## Crystals that contain carbon: calculated densities of states near the Fermi level

The table below lists the densities of states near the Fermi level of 10 crystals that contain carbon, calculated with optB86b-vdW in VASP. The structures entering these calculations had been optimized with rev-vdW-DF2. Unlike the other columns, the mean atomic mass is determined by the formula alone and is not a result of the calculations.

| crystal | mean atomic mass (u) | DOS within 0.2 eV of the Fermi level (states/eV per atom) |
|---|---|---|
| Sc4GeC2 (R3m) | 39 | 0.499 |
| In4GeC2 (R3m) | 79 | 0.316 |
| Al4GeC2 (R3m) | 29 | 0.271 |
| SiC (R-3m) | 20 | 0.271 |
| Ge5SnC2 (P3m1) | 63 | 0.239 |
| Ge5PbC2 (P3m1) | 74 | 0.219 |
| Si3GeSnC3 (P3m1) | 39 | 0.217 |
| SiGe5C2 (P3m1) | 52 | 0.210 |
| Ge3C2 (Imm2) | 48 | 0.155 |
| SiC (rock salt) | 20 | 0.146 |

The density of states near the Fermi level is highest for Sc4GeC2 (0.499 states/eV per atom) and lowest for SiC (rock salt) (0.146 states/eV per atom). Within this set, the density of states near the Fermi level does not vary in any consistent way with the mean atomic mass.